Density, bulk modulus, mean nearest-neighbour distance and longitudinal speed of sound in crystals that contain yttrium

For 14 crystals that contain yttrium, density, bulk modulus, mean nearest-neighbour distance and longitudinal speed of sound were calculated with SevenNet-l3i5, using SevenNet 0.13.0. The table gives the results.

```json
[
  {"crystal": "LuYSi2O7 (C2/c)", "density (g/cm³)": 4.99, "bulk modulus (GPa)": 146, "mean nearest-neighbour distance (Å)": 1.7493, "longitudinal speed of sound (km/s)": 6.76},
  {"crystal": "Y2ScAlO6 (R-3)", "density (g/cm³)": 4.91, "bulk modulus (GPa)": 141, "mean nearest-neighbour distance (Å)": 2.0082, "longitudinal speed of sound (km/s)": 6.87},
  {"crystal": "YGaO3 (P6_3cm)", "density (g/cm³)": 5.39, "bulk modulus (GPa)": 156, "mean nearest-neighbour distance (Å)": 2.0118, "longitudinal speed of sound (km/s)": 6.78},
  {"crystal": "YAlIn2O6 (R3)", "density (g/cm³)": 6.01, "bulk modulus (GPa)": 149, "mean nearest-neighbour distance (Å)": 2.0271, "longitudinal speed of sound (km/s)": 6.30},
  {"crystal": "Y3GaO6 (R3)", "density (g/cm³)": 5.31, "bulk modulus (GPa)": 139, "mean nearest-neighbour distance (Å)": 2.1161, "longitudinal speed of sound (km/s)": 6.35},
  {"crystal": "LuY2ScO6 (P-6m2)", "density (g/cm³)": 5.71, "bulk modulus (GPa)": 146, "mean nearest-neighbour distance (Å)": 2.1513, "longitudinal speed of sound (km/s)": 6.37},
  {"crystal": "YSc4GaN6 (P2/m)", "density (g/cm³)": 4.94, "bulk modulus (GPa)": 189, "mean nearest-neighbour distance (Å)": 2.2380, "longitudinal speed of sound (km/s)": 8.30},
  {"crystal": "Y2Si2S7 (C2/m)", "density (g/cm³)": 2.77, "bulk modulus (GPa)": 53, "mean nearest-neighbour distance (Å)": 2.2382, "longitudinal speed of sound (km/s)": 5.47},
  {"crystal": "Y2Sc2AlN5 (R3m)", "density (g/cm³)": 4.96, "bulk modulus (GPa)": 179, "mean nearest-neighbour distance (Å)": 2.2778, "longitudinal speed of sound (km/s)": 7.92},
  {"crystal": "YScIn2N4 (P-1)", "density (g/cm³)": 6.63, "bulk modulus (GPa)": 164, "mean nearest-neighbour distance (Å)": 2.2996, "longitudinal speed of sound (km/s)": 6.46},
  {"crystal": "YSc2N3 (P2/m)", "density (g/cm³)": 4.81, "bulk modulus (GPa)": 181, "mean nearest-neighbour distance (Å)": 2.3034, "longitudinal speed of sound (km/s)": 8.44},
  {"crystal": "YBi3Se2O4 (Amm2)", "density (g/cm³)": 8.24, "bulk modulus (GPa)": 73, "mean nearest-neighbour distance (Å)": 2.4930, "longitudinal speed of sound (km/s)": 3.62},
  {"crystal": "Y6Al2O (Fm-3m)", "density (g/cm³)": 4.58, "bulk modulus (GPa)": 57, "mean nearest-neighbour distance (Å)": 2.5799, "longitudinal speed of sound (km/s)": 4.25},
  {"crystal": "Y4Ni3PtSb4 (P-43m)", "density (g/cm³)": 7.59, "bulk modulus (GPa)": 99, "mean nearest-neighbour distance (Å)": 2.7705, "longitudinal speed of sound (km/s)": 4.37}
]
```

The longitudinal speed of sound ranges from 3.62 km/s for YBi3Se2O4 to 8.44 km/s for YSc2N3. As a rule, where the bulk modulus is higher, the longitudinal speed of sound is higher too. The tendency does not always hold. For YAlIn2O6, the bulk modulus is higher than for Y2ScAlO6 (149 GPa against 141 GPa), and still its longitudinal speed of sound is lower (6.30 km/s against 6.87 km/s). Averaged over the 4 crystals that contain nitrogen, the longitudinal speed of sound comes to 7.78 km/s. Over the others it comes to 5.71 km/s.